## On the band gap and electron affinity of films with (11-20) faces that contain tin

For 7 films with (11-20) faces that contain tin I calculated the band gap and electron affinity with PBE, using GPAW, and the following table sets out the results.

| crystal | crystal structure | film | band gap (eV) | electron affinity (eV) |
|---|---|---|---|---|
| Sn2SeS(11-20) | R-3m | 4.2 Å | 1.307 | 3.547 |
| SiSn(11-20) | P3m1 | 4.3 Å, H-capped | 1.808 | 3.232 |
| GeSnTeSe(11-20) | R3m | 19.1 Å | 0.509 | 4.127 |
| Ge2Sn(11-20) | P3m1 | 8.6 Å, H-capped | 0.646 | 3.886 |
| Ge2SnTeSe2(11-20) | P3m1 | 4.1 Å | 1.016 | 3.884 |
| ZnSnAs2(11-20) | P3m1 | 4.2 Å | 1.331 | 4.001 |
| Rb2SnF6(11-20) | P-3m1 | 9.3 Å | 4.919 | 3.215 |

Where the band gap is larger, the electron affinity is mostly smaller. I would point to ZnSnAs2(11-20) and Ge2SnTeSe2(11-20) as a case that goes against this. Although ZnSnAs2(11-20) has the larger band gap (1.331 eV, compared with 1.016 eV), its electron affinity (4.001 eV) is larger than that of Ge2SnTeSe2(11-20) (3.884 eV).